### Fermi velocities, calculated for crystals that contain nitrogen

We calculated Fermi velocities for 9 crystals that contain nitrogen with rVV10, running the unnamed code. The values follow. Mean atomic masses come from the formulas, not from the calculations.

| crystal | structure | mean Fermi velocity (×10⁵ m/s) | mean atomic mass (u) |
|---|---|---|---|
| GaInAsN | R3m | 8.442 | 68.37 |
| TiNbN2 | P4/mmm | 7.371 | 42.20 |
| AlGaSbN | P3m1 | 8.278 | 58.12 |
| ScBN2 | P-6m2 | 1.839 | 20.95 |
| CoBN2 | P-6m2 | 5.619 | 24.44 |
| RuBN2 | P-6m2 | 5.638 | 34.97 |
| MnBN2 | P-6m2 | 0.799 | 23.44 |
| B2PN | P-3m1 | 9.515 | 16.65 |
| Al2PN | P-3m1 | 9.510 | 24.74 |

In these data, mean atomic mass does not follow Fermi velocity in any clear way. Split by whether they contain boron, the crystals give mean Fermi velocities of 4.682 ×10⁵ m/s for the 5 that do and 8.400 ×10⁵ m/s for the others. The highest Fermi velocity is that of B2PN, at 9.515 ×10⁵ m/s, and the lowest is that of MnBN2, at 0.799 ×10⁵ m/s.